This table gives the formation energy, volume per atom, density of states near the Fermi level and density of 15 crystals of three elements. Every value was computed with vdW-DF-C09 using SIESTA 5.4.2.

| crystal | formation energy (eV/atom) | volume per atom (Å³) | DOS within 0.2 eV of the Fermi level (states/eV per atom) | density (g/cm³) |
|---|---|---|---|---|
| NbTeS (R3m) | −0.8602 | 22.42 | 1.09 | 6.235 |
| LaCo2P2 (I4/mmm) | −1.0412 | 15.55 | 0.72 | 6.807 |
| LiMo3Te6 (P-3m1) | −0.1325 | 23.63 | 0.58 | 7.453 |
| HfMoSi (Ima2) | −0.5568 | 16.18 | 0.57 | 10.348 |
| In2Ni3Bi2 (C2/m) | 0.0255 | 19.14 | 0.53 | 10.209 |
| Au3AsSe4 (I-42m) | 0.2535 | 26.49 | 0.51 | 7.692 |
| TiAlAg6 (Pmm2) | −0.0016 | 16.43 | 0.50 | 9.123 |
| TaWO4 (P-6m2) | −2.3548 | 11.67 | 0.47 | 10.169 |
| In8AuPd (C222) | −0.1288 | 24.11 | 0.44 | 8.415 |
| ZrTi3N4 (Pm-3m) | −2.2310 | 10.13 | 0.41 | 5.961 |
| GaSbCl (P-3m1) | −0.2619 | 24.59 | 0.36 | 5.109 |
| Pt4Si3Ge (R3m) | −0.4698 | 15.34 | 0.24 | 12.682 |
| ZrHfC2 (P4/mmm) | −1.0645 | 12.57 | 0.14 | 9.701 |
| HgPb2Se3 (Immm) | −0.4744 | 27.21 | 0.10 | 8.664 |
| Cd2SO (P4/mmm) | −0.8207 | 16.55 | 0.01 | 6.843 |

Among all entries, Au3AsSe4 shows the highest formation energy (0.2535 eV/atom) and TaWO4 the lowest (−2.3548 eV/atom). As a rule, though not always, the entries with a higher formation energy also show a larger volume per atom. For In2Ni3Bi2 (formation energy 0.0255 eV/atom, volume per atom 19.14 Å³) and HgPb2Se3 (formation energy −0.4744 eV/atom, volume per atom 27.21 Å³), the tendency fails: the higher formation energy belongs to In2Ni3Bi2, yet its volume per atom is smaller. Pt4Si3Ge is another exception: its formation energy is higher than that of NbTeS (−0.4698 eV/atom vs. −0.8602 eV/atom), yet its volume per atom is smaller (15.34 Å³ vs. 22.42 Å³). Pt4Si3Ge and HgPb2Se3 have nearly the same formation energy (−0.4698 eV/atom and −0.4744 eV/atom) but clearly different volume per atom: 15.34 Å³ against 27.21 Å³.